# Crystals of space group P2/m that contain nitrogen: lattice parameter a and lattice parameter b

Below are the lattice parameter a and lattice parameter b of 12 crystals of space group P2/m that contain nitrogen. All values were calculated at the MACE-MPA-0 level with MACE.

\begin{tabular}{lrr}
\hline
crystal & a (Å) & b (Å) \\
\hline
ZrTi2N3 & 5.37 & 3.105 \\
ZrTiN2 & 5.44 & 3.147 \\
ScAlGa2N4 & 5.22 & 3.065 \\
Hf2VN3 & 5.45 & 3.142 \\
ZrTi7N8 & 5.26 & 3.038 \\
YScInN3 & 5.82 & 3.361 \\
NbCrMo2N4 & 4.95 & 2.841 \\
Al5InN6 & 5.16 & 2.963 \\
ZrMo3N4 & 5.07 & 2.925 \\
HfMo3N4 & 5.04 & 2.924 \\
TiMo3N4 & 4.95 & 2.854 \\
Sc5Al3N8 & 5.41 & 3.091 \\
\hline
\end{tabular}

Along TiMo3N4 4.95 Å, ZrMo3N4 5.07 Å, HfMo3N4 5.04 Å, where a single element moves down its group, the lattice parameter a goes up at some steps and down at others. There is a general tendency for the lattice parameter a to be larger in crystals whose lattice parameter b is larger, with some departures. This does not hold for ZrTi2N3 and Sc5Al3N8. Although the lattice parameter b of ZrTi2N3 is larger (3.105 Å compared with 3.091 Å), its lattice parameter a is smaller (5.37 Å compared with 5.41 Å). Of the crystals listed, 4 contain molybdenum. Their mean lattice parameter a is 5.00 Å, while the others have a mean of 5.39 Å.